# Computed values of formation energy and volume per atom for crystals that contain erbium

Calculations with PBE in VASP 6.6.1 were carried out for 13 crystals that contain erbium, and the resulting formation energy and volume per atom are tabulated below. No calculation is needed for the mean atomic mass, which is determined by the formula of each crystal. The volumes from PBE are, as a rule, slightly larger than the measured values, which makes the densities slightly too low.

```
crystal,structure,formation energy (eV/atom),mean atomic mass (u),volume per atom (Å³)
TbErAl8Ni2,Cmmm,-0.377,54.95,17.4
ErAl2Ni9,P4/mmm,-0.378,62.46,12.1
Er6Al7Ni16,Fm-3m,-0.587,73.50,14.7
ErV4Be8,I4/mmm,0.160,34.09,12.3
Er2Zn8Cr,P4/mmm,-0.064,82.69,18.8
ErNi4As2,P4_2/mnm,-0.624,78.84,14.0
LiEr4Fe,F-43m,0.005,121.97,24.8
Er3Al2Co13,R-3m,-0.199,73.44,13.7
Er5Al2Co2,Pbam,-0.350,112.01,22.0
Er4NiGe,P4/mcc,-0.418,133.39,24.2
Er3Ni13B2,P6/mmm,-0.448,71.47,12.6
Er4MnS7,Cm,-2.081,79.03,21.5
ErAlCo,Amm2,-0.396,84.39,17.1
```

At one end of the range lies ErV4Be8, whose formation energy of 0.160 eV/atom is the highest in the table. At the other end lies Er4MnS7, with −2.081 eV/atom. When the mean atomic mass is compared with the formation energy, no consistent pattern is found for these crystals. If ErNi4As2 is compared with Er4MnS7, the values of mean atomic mass, 78.84 u and 79.03 u, are seen to be close, while those of formation energy, −0.624 eV/atom and −2.081 eV/atom, are not.